The table lists elastic constant C13 and Young's modulus for 9 crystals of three elements, all calculated with PET-OMat-S in UPET.

| crystal | C13 (GPa) | Young's modulus (GPa) |
|---|---|---|
| TiWN (I4_1md) | 158 | 218 |
| GeSnPb2 (P3m1) | 31 | 20 |
| TiCuRu2 (P4/mmm) | 178 | 221 |
| MgZnO2 (I-42d) | 105 | 120 |
| In2Ni2Au (P3m1) | 65 | 89 |
| Ti2Ru3W (P4/mmm) | 171 | 279 |
| HfFe4Mo (P6_3mc) | 101 | 159 |
| In2AgSn (P4/mmm) | 34 | 23 |
| Nb6C5N (P-31m) | 179 | 350 |

Most crystals with a higher elastic constant C13 have a higher Young's modulus too, but the trend is not strict. Compare TiCuRu2 with Ti2Ru3W: TiCuRu2 has the higher elastic constant C13 (178 GPa against 171 GPa) but the lower Young's modulus (221 GPa against 279 GPa). Taking only the 3 crystals that contain titanium gives a mean Young's modulus of 239 GPa. All other entries give 127 GPa.